This page collects outward shift of the neighbours and maximum gap near the Fermi level for 9 boron vacancies. All values come from PBEsol calculations in GPAW 26.7.0.

```
crystal   crystal structure                                                                             defect  mean outward shift of neighbours (Å)  max. gap near the Fermi level (eV)
B3AsP2                 P3m1                                 B vacancy (next to 1 As and 3 P), cell of 23 atoms                                  0.03                               0.268
B2AsP                 P-4m2                                                        B vacancy, cell of 31 atoms                                 -0.02                               0.437
BP              zinc blende                                                        B vacancy, cell of 31 atoms                                 -0.01                               0.475
CsBC7                  Amm2                                                        B vacancy, cell of 35 atoms                                 -0.04                               0.517
B6P                    R-3m                                          B vacancy (next to 6 B), cell of 27 atoms                                  0.03                               0.721
B12AsP                  R3m                                          B vacancy (site 3 of 4), cell of 55 atoms                                  0.03                               0.768
Al2B3N5                  C2                                          B vacancy (site 2 of 2), cell of 29 atoms                                  0.21                               2.258
AlBN2                  P3m1  B vacancy (site 2 of 2), −2% biaxial strain in the (0001) plane, cell of 31 atoms                                  0.20                               2.475
MgTiB2O6                R-3                                                        B vacancy, cell of 39 atoms                                  0.28                               2.539
```

The table places the B vacancy in MgTiB2O6 at one end of the outward shift of the neighbours range, with 0.28 Å, and the B vacancy in CsBC7 at the other, with -0.04 Å. Crystals with a larger outward shift of the neighbours mostly have a larger maximum gap near the Fermi level as well. Compare the B vacancy in B3AsP2 with the B vacancy in CsBC7: the B vacancy in B3AsP2 has the larger outward shift of the neighbours, 0.03 Å against -0.04 Å, while its maximum gap near the Fermi level of 0.268 eV is smaller than the 0.517 eV of the B vacancy in CsBC7.